### Table of electron affinity and mean nearest-neighbour distance for films that contain sulfur

Each of the 9 films that contain sulfur in the table was calculated with PBE in Quantum ESPRESSO 7.5, and the rows give the resulting electron affinity and mean nearest-neighbour distance.

| crystal | crystal structure | film | electron affinity (eV) | mean nearest-neighbour distance (Å) |
|---|---|---|---|---|
| SrCaTeS(11-20) | R3m | 4.4 Å | 2.32 | 2.786 |
| Pb3SeS2(100) | Imm2 | 4.3 Å | 3.21 | 2.786 |
| Ba4In2Te2S5(100) | P4/mbm | 12.7 Å | 2.85 | 2.760 |
| PbS(001) | rock salt | 12.0 Å | 3.17 | 2.757 |
| Cd5Te4S(11-20) | R3m | 4.6 Å | 3.56 | 2.701 |
| ZnCd2Se2S(010) | Cm | 6.3 Å | 4.10 | 2.442 |
| Zn4TeSe2S(11-20) | P3m1 | 8.2 Å | 3.69 | 2.409 |
| MgS(10-10) | P6_3mc | 10.5 Å | 3.97 | 2.378 |
| OsS2(001) | Pa-3 | 5.7 Å | 4.41 | 2.284 |

The electron affinity and the mean nearest-neighbour distance move mostly in opposite directions: a larger electron affinity usually goes with a smaller mean nearest-neighbour distance. The electron affinity of Pb3SeS2(100) is larger than that of Ba4In2Te2S5(100), 3.21 eV compared with 2.85 eV, and still its mean nearest-neighbour distance is larger: 2.786 Å for Pb3SeS2(100), 2.760 Å for Ba4In2Te2S5(100).